### Exercise: comparing mean nearest-neighbour distance and band gap across films with (110) faces that contain fluorine

Here we look at 10 films with (110) faces that contain fluorine. Their mean nearest-neighbour distance and band gap were calculated with PBE, using GPAW, and are collected in the table.

\begin{tabular}{lrrrr}
\hline
crystal & crystal structure & film & mean nearest-neighbour distance (Å) & band gap (eV) \\
\hline
K2SiF6(110) & Fm-3m & 5.8 Å & 1.95 & 6.663 \\
Cs2GeF6(110) & Fm-3m & 13.0 Å & 2.13 & 5.795 \\
KNaGeF6(110) & F-43m & 5.9 Å & 1.97 & 5.528 \\
Na2ClF(110) & P4/mmm & 10.6 Å & 2.48 & 5.021 \\
CsRbClF(110) & P4mm & 9.5 Å & 2.87 & 4.475 \\
Cs2ScInF6(110) & Fm-3m & 6.7 Å & 2.26 & 4.221 \\
ZnF2(110) & rutile & 13.6 Å & 2.02 & 3.037 \\
Pb2ClOF(110) & Cmme & 5.3 Å & 2.32 & 3.020 \\
K2SiBrF5(110) & – & 12 Å, Br at the surface & 2.05 & 1.604 \\
PtF4(110) & Fdd2 & 13.5 Å & 1.93 & 0.000 \\
\hline
\end{tabular}

Of the crystals in the table, K2SiF6(110) has the largest band gap, 6.663 eV, and PtF4(110) the smallest, 0.000 eV. If we sort the crystals by mean nearest-neighbour distance, the band gap goes up and down without a clear pattern. The mean nearest-neighbour distance is 1.95 Å for K2SiF6(110) and 1.93 Å for PtF4(110), nearly the same. The band gap, however, is 6.663 eV for the first and 0.000 eV for the second.